**Calculated elastic constant C12 and Young's modulus of crystals that contain phosphorus**

Consider the following 11 crystals that contain phosphorus. Their elastic constant C12 and Young's modulus were calculated using SevenNet at the SevenNet-l3i5 level, and the results are given in the table. Calculations of this sort leave open whether all of these crystals can be made. Some of them exist only on paper.

```
crystal	structure	C12 (GPa)	Young's modulus (GPa)
Ru2P	P-62m	288	83.04
MnNiP2	P-3m1	135	117.56
Ta2VWP4	P3m1	130	272.10
GaAlP2	P4/mmm	86	113.96
YCd4PO4	P4/mmm	81	81.05
EuPd2AsP	P4mm	75	87.19
SrHfP2	R-3m	49	110.07
InP	R-3m	35	47.33
In4SbAs2P	R3m	30	52.46
In3SbAsP	P3m1	29	51.55
In2AsP	P-4m2	26	68.01
```

Crystals with a higher Young's modulus tend, on the whole, to have a higher elastic constant C12 as well. Compare GaAlP2 with Ru2P. The Young's modulus of GaAlP2 is higher (113.96 GPa against 83.04 GPa), while its elastic constant C12 is lower (86 GPa against 288 GPa). Taking the 4 crystals that contain indium on their own, we find a mean Young's modulus of 54.84 GPa. For the remainder the mean is 123.57 GPa.